## Computed density and lattice parameter a for a set of crystals of the WC type

The table lists the density and lattice parameter a of 11 crystals of the WC type, calculated with SevenNet-l3i5 in SevenNet 0.13.0. The values of mean atomic mass were taken from the formulas and were not part of the computed results.

```
crystal  density (g/cm³)  a (Å)  mean atomic mass (u)
AlP                2.890   3.49                  29.0
AlCu               5.577   2.75                  45.3
AlCo               5.655   2.83                  43.0
TiCu               6.204   2.77                  55.7
VN                 6.249   2.74                  32.5
NbC                7.415   3.05                  52.5
InN                7.805   3.26                  64.4
FeCo               8.634   2.48                  57.4
TaP               11.025   3.32                 106.0
PtRu              16.554   2.81                 148.1
AuPt              19.306   2.84                 196.0
```

The mean atomic mass and the lattice parameter a did not show any consistent trend with respect to each other in this set. The largest lattice parameter a in the set belonged to AlP, at 3.49 Å, while FeCo had the smallest lattice parameter a, at 2.48 Å.